## Films that contain magnesium: computed electron affinity, ionisation energy and minimum direct gap

Calculated values of the electron affinity, ionisation energy and minimum direct gap are reported for 16 films that contain magnesium. All calculations were performed with SIESTA 5.4.2 at the PBEsol level. The geometries used here were obtained from an earlier relaxation with PBE.

```
crystal          crystal structure                     film  electron affinity (eV)  ionisation energy (eV)  minimum direct gap (eV)
Mg2SeS(11-20)                 P3m1                    6.2 Å                     2.9                     5.8                      2.9
SrMg2N2(11-20)               P-3m1                    3.6 Å                     2.0                     2.7                      0.7
SrCa2MgPb2(100)             Pmn2_1                    5.1 Å                     1.4                     1.7                      0.3
CsMgCl3(11-20)            P6_3/mmc                    7.5 Å                     1.4                     6.6                      5.2
MgSnP2(110)                  I-42d                    8.4 Å                     4.2                     5.3                      1.2
MgScGaO4(11-20)                R3m                    6.7 Å                     2.7                     5.8                      3.1
MgZrO3(11-20)                  R3c                    8.0 Å                     2.7                     6.4                      3.7
MgSiO3(11-20)                  R3c                    4.9 Å                     3.0                     6.2                      3.2
MgNb2O6(100)               P-42_1m                    4.8 Å                     4.1                     8.0                      3.9
MgTiO3(11-20)                  R-3                    5.1 Å                     3.5                     6.7                      3.1
MgBe2Pb2S5(100)               C2/m                    6.4 Å                     4.7                     5.4                      1.3
SrMgS2(001)                      –  12 Å, Mg at the surface                     4.1                     5.8                      1.9
MgZrN2(11-20)                 R-3m                    6.4 Å                     2.1                     3.8                      1.9
MgZnO2(11-20)                  R3m                    6.5 Å                     3.3                     5.4                      2.2
MgGeP2(110)                  I-42d                    4.1 Å                     4.2                     5.5                      1.4
MgWO4(001)                    P2/c                   10.0 Å                     4.1                     7.5                      3.6
```

The upper end of the minimum direct gap range is occupied by CsMgCl3(11-20) (5.2 eV) and the lower end by SrCa2MgPb2(100) (0.3 eV). In most cases, the minimum direct gap is larger where the ionisation energy is higher. This tendency is not followed by MgBe2Pb2S5(100) and MgZrN2(11-20). Although the ionisation energy of MgBe2Pb2S5(100) is higher (5.4 eV against 3.8 eV), its minimum direct gap of 1.3 eV is smaller than the 1.9 eV of MgZrN2(11-20). The mean minimum direct gap is 1.0 eV for the 3 members that contain strontium and 2.8 eV for the remainder of the set. A close match in ionisation energy between CsMgCl3(11-20) (6.6 eV) and MgTiO3(11-20) (6.7 eV) is not reflected in the minimum direct gap, which amounts to 5.2 eV and 3.1 eV, respectively.